# Point defects in crystals that contain copper, calculated substitution energy and density of states near the Fermi level

The table below holds substitution energy and density of states near the Fermi level for 8 point defects in crystals that contain copper. All values were calculated with r2SCAN using VASP 6.6.1.

| crystal | crystal structure | defect | substitution energy (eV) | DOS within 0.4 eV of the Fermi level (states/eV per atom) |
|---|---|---|---|---|
| LuCu5 | F-43m | Pt-doped, cell of 24 atoms | −1.3 | 0.44 |
| CuSn | NiAs type | Ni-doped, cell of 32 atoms | −0.6 | 0.29 |
| Cu4O3 | I4_1/amd | Zn-doped, cell of 28 atoms | −1.2 | 0.15 |
| SrCuO2 | P4/mmm | N-doped, cell of 32 atoms | 4.7 | 0.30 |
| Cu3SbSe4 | I-42m | Si-doped, cell of 32 atoms | −1.0 | 0.35 |
| KCu4S3 | P4/mmm | Ba-doped, cell of 32 atoms | −2.1 | 0.44 |
| Cu3AsS4 | I-42m | Si-doped, cell of 32 atoms | −2.1 | 0.34 |
| Al3NiCuPt | R3m | Sn-doped, cell of 24 atoms | 0.4 | 0.47 |

The table gives no clear link between density of states near the Fermi level and substitution energy.